Crystals of three elements, calculated elastic constant C13 and bulk modulus

The table lists elastic constant C13 and bulk modulus for 8 crystals of three elements. All values were calculated at the PBEsol level with the unnamed code.

| crystal | C13 (GPa) | bulk modulus (GPa) |
|---|---|---|
| Sr5TeSe4 (I4/m) | 13.6 | 42.91 |
| Lu2BiN (P4/nmm) | 26.2 | 81.91 |
| Ga2CdS4 (I-4) | 34.1 | 40.73 |
| NbAl10W (P312) | 63.3 | 122.22 |
| Sr2Ti2O5 (P4/mmm) | 72.8 | 142.44 |
| Al3Rh2Ru (P4/mmm) | 134.0 | 214.59 |
| TaV2N3 (P-6m2) | 147.1 | 352.20 |
| Ta3Nb2N5 (P-6m2) | 154.6 | 352.94 |

The highest bulk modulus in the table belongs to Ta3Nb2N5, at 352.94 GPa. The lowest belongs to Ga2CdS4, at 40.73 GPa. A higher bulk modulus mostly goes with a higher elastic constant C13 here. Sr5TeSe4 breaks the pattern when set beside Ga2CdS4. Its bulk modulus is higher (42.91 GPa against 40.73 GPa). Its elastic constant C13, however, is lower (13.6 GPa against 34.1 GPa). Among the entries, 3 contain nitrogen. Their bulk modulus averages 262.35 GPa, while the other crystals average 112.58 GPa.